# Data for point defects in crystals that contain silicon: distance to the site's neighbours and change in volume per atom

The table below lists the distance to the site's neighbours and change in volume per atom of 17 point defects in crystals that contain silicon, as I calculated them with PBE in the unnamed code.

| crystal | crystal structure | defect | mean distance to neighbours (Å) | change in volume (%) |
|---|---|---|---|---|
| Si6GeSn | P-42m | B-doped, cell of 32 atoms | 2.089 | -3.37 |
| RuSi | P2_13 | 6.25% Fe | 2.668 | -0.98 |
| ScInSi2O7 | C2 | Zn-doped, cell of 44 atoms | 2.196 | -0.52 |
| Ti3VSi2Ge2 | Pmmm | Al-doped, cell of 32 atoms | 2.753 | -0.38 |
| Pt4Si3Ge | Pm | Zn-doped, cell of 32 atoms | 2.679 | -0.07 |
| Zr4Pd3PtSi4 | Pm | Sc-doped, cell of 24 atoms | 3.076 | 0.03 |
| Si2GeSn | P-4m2 | 6.25% Al | 2.570 | 0.54 |
| NiSi | Pnma | Al-doped, cell of 32 atoms | 2.495 | 0.56 |
| SrSi2 | P4_132 | Al-doped, cell of 24 atoms | 2.468 | 0.90 |
| ZnSiAs2 | R3m | 25% Ga | 2.487 | 1.14 |
| Si3GeO8 | Immm | Al-doped, cell of 36 atoms | 1.888 | 1.15 |
| Si3GeC2 | I-4m2 | B-doped, cell of 30 atoms | 1.989 | 1.32 |
| SiC | R-3m | 12.5% Ga | 2.026 | 1.78 |
| NiSi2 | fluorite | As-doped, cell of 24 atoms | 2.428 | 1.86 |
| Si8Ge3Sn | Cm | In-doped, cell of 24 atoms | 2.587 | 2.34 |
| SiGe2Sn | Pm | 8.33% Sb | 2.809 | 2.48 |
| SiGeO4 | P2_1/c | 25% Sb | 2.034 | 8.74 |

The change in volume per atom of SiGeO4 with 25% Sb, 8.74 %, is the largest in the table, and that of B-doped Si6GeSn, -3.37 %, is the smallest. Sorting the crystals by change in volume per atom does not bring their distance to the site's neighbours into any recognisable order. The distance to the site's neighbours of ZnSiAs2 with 25% Ga is 2.487 Å and that of Al-doped Si3GeO8 is 1.888 Å, although the change in volume per atom of the two hardly differs (1.14 % and 1.15 %). For the crystals that contain oxygen, 3 in all, the change in volume per atom averages 3.12 %, while the others average 0.58 %.